### Computed minimum direct gap, electron affinity and ionisation energy of films that contain oxygen

The table summarizes the minimum direct gap, electron affinity and ionisation energy computed for 12 films that contain oxygen, using the r2SCAN+D3(BJ) method as implemented in the unnamed code. Prior to these calculations, all structures were relaxed with r2SCAN.

```
crystal,crystal structure,film,minimum direct gap (eV),electron affinity (eV),ionisation energy (eV)
ZrTiO4(110),C2/m,7.4 Å,3.8,3.67,7.4
NbAlO4(010),Pbcn,11.3 Å,3.2,3.91,7.1
Ga2O3(001),C2/m,11.3 Å,1.8,5.30,7.1
CdSnO3(11-20),R-3,8.2 Å,1.7,5.36,7.1
Al2Ga2GeO8(001),C2/m,7.6 Å,2.0,4.98,7.0
LuGaO3(11-20),R3c,10.8 Å,3.4,3.49,6.9
SrBiIO2(100),Cmcm,5.9 Å,3.1,3.42,6.6
SrBiClO2(100),Cmcm,8.5 Å,2.1,3.93,6.0
Sr2GaSbO6(100),I4/m,5.5 Å,2.7,2.93,5.4
KSbO3(10-11),R-3,13.6 Å,3.2,1.81,5.0
Sr2HfSiO6(110),Fm-3m,5.5 Å,2.0,2.84,4.9
La3LuO6(010),Cm,3.8 Å,3.3,1.13,4.3
```

As a general tendency, crystals whose electron affinity is larger also have a higher ionisation energy. This tendency is not followed by Al2Ga2GeO8(001) and ZrTiO4(110). Although the electron affinity of Al2Ga2GeO8(001) is larger (4.98 eV against 3.67 eV), its ionisation energy of 7.0 eV is lower than the 7.4 eV of ZrTiO4(110). With 7.4 eV, the ionisation energy of ZrTiO4(110) is the highest in the set. The lowest ionisation energy, 4.3 eV, is calculated for La3LuO6(010).